This table gives the band gap, volume per atom, minimum optical phonon frequency and maximum zone-centre phonon frequency without LO shift of 14 crystals that contain potassium as calculated with vdW-DF-cx in SIESTA.

```
crystal,structure,band gap (eV),volume per atom (Å³),min. optical phonon at Γ (cm⁻¹),"max. phonon at Γ, no LO shift (cm⁻¹)"
K2Te,antifluorite,2.247,45.30,112.63,115
K2Se,antifluorite,2.256,37.66,119.24,123
K2S,antifluorite,2.482,33.77,126.72,168
K5ICl4,R-3m,3.825,33.67,39.77,192
KMgCl3,cubic perovskite,4.327,25.05,65.99,309
KNaAl2Te4,I422,1.497,30.40,53.28,341
KAl2TlCl8,Cmmm,3.723,25.51,-68.67,398
KMgF3,cubic perovskite,7.060,13.23,150.50,446
KLuIrO4,I4mm,0.000,12.89,-69.21,716
KLaSn2O6,P4/mmm,0.866,13.85,55.89,726
KAlNCl,R3m,0.000,25.93,-119.36,933
KMgH3,cubic perovskite,2.572,13.16,186.86,1177
KAl2TlH8,Cmmm,1.704,11.81,27.29,1786
K2PdC2,P-3m1,1.520,23.88,51.63,1813
```

The largest volume per atom in this set belongs to K2Te (45.30 Å³) and the smallest to KAl2TlH8 (11.81 Å³). As a rule, where the volume per atom is larger, the maximum zone-centre phonon frequency without LO shift is lower. The volume per atom of K2PdC2 is larger than that of KLuIrO4, 23.88 Å³ compared with 12.89 Å³, and still its maximum zone-centre phonon frequency without LO shift is higher: 1813 cm⁻¹ for K2PdC2, 716 cm⁻¹ for KLuIrO4. The volume per atom increases step by step in the series K2S 33.77 Å³, K2Se 37.66 Å³, K2Te 45.30 Å³, in which one element descends through its group. Some entries in the phonon table may be negative. These denote imaginary frequencies, and their presence shows that the structure, as set up here, is not stable. These results say nothing about whether every crystal listed can be made. Some are known only from calculations.